Electron affinity, mean nearest-neighbour distance, minimum direct gap and surface energy for films with (001) faces

Included here are 7 films with (001) faces, each with its electron affinity, mean nearest-neighbour distance, minimum direct gap and surface energy. The calculations were carried out in CP2K 2026.2 at the PBE+D3 level.

```
crystal     crystal structure    film  electron affinity (eV)  mean nearest-neighbour distance (Å)  minimum direct gap (eV)  surface energy (J/m²)
AlNO4(001)               P2_1   7.9 Å                     6.6                                 1.40                    1.649                  -1.07
KF(001)             rock salt  13.5 Å                     0.6                                 2.68                    5.292                   0.33
CaSe(001)           rock salt  11.8 Å                     2.5                                 2.94                    2.383                   0.58
SrCO3(001)               Pnma  12.7 Å                     0.6                                 1.56                    3.811                   0.76
TeO2(001)            P4_32_12   5.6 Å                     5.5                                 1.96                    0.993                   0.98
GeO2(001)            P4_12_12   7.2 Å                     5.8                                 1.73                    2.087                   1.49
SnO2(001)                Pa-3  10.2 Å                     7.1                                 2.07                    0.414                   1.70
```

At 5.292 eV, the minimum direct gap of KF(001) is the largest in the table, whereas that of SnO2(001), at 0.414 eV, is the smallest. There is a broad tendency for a larger electron affinity to go with a smaller minimum direct gap. The trend does not hold for AlNO4(001) and TeO2(001). Although AlNO4(001) has the larger electron affinity of the two (6.6 eV versus 5.5 eV), its minimum direct gap of 1.649 eV is larger than that of TeO2(001) (0.993 eV).